### A table of crystals of space group Cmmm that contain oxygen and their shear modulus and mean nearest-neighbour distance

Here we look at 11 crystals of space group Cmmm that contain oxygen. For each one, the table gives the shear modulus and mean nearest-neighbour distance, calculated with PBEsol using the unnamed code.

| crystal | shear modulus (GPa) | mean nearest-neighbour distance (Å) |
|---|---|---|
| NbWO4 | 125 | 1.990 |
| GaMoO4 | 112 | 1.935 |
| YWO4 | 72 | 1.995 |
| Hf2SiGeO8 | 124 | 1.872 |
| WMo2O9 | 110 | 1.896 |
| TiIrO4 | 100 | 1.968 |
| TaNb3O8 | 98 | 2.012 |
| TaPO4 | 156 | 1.765 |
| Bi4TeSeO4 | 37 | 2.526 |
| InMoO4 | 80 | 1.975 |
| ZrSi3O8 | 152 | 1.813 |

The largest mean nearest-neighbour distance belongs to Bi4TeSeO4 (2.526 Å), and the smallest to TaPO4 (1.765 Å). As a general tendency, the shear modulus is lower where the mean nearest-neighbour distance is larger. The trend is not followed by NbWO4 and WMo2O9. The mean nearest-neighbour distance of NbWO4 is larger (1.990 Å, against 1.896 Å for WMo2O9), while the shear modulus of NbWO4, at 125 GPa, is higher than the 110 GPa of WMo2O9. NbWO4 and YWO4 have nearly the same mean nearest-neighbour distance (1.990 Å and 1.995 Å), but clearly different values of the shear modulus: 125 GPa and 72 GPa.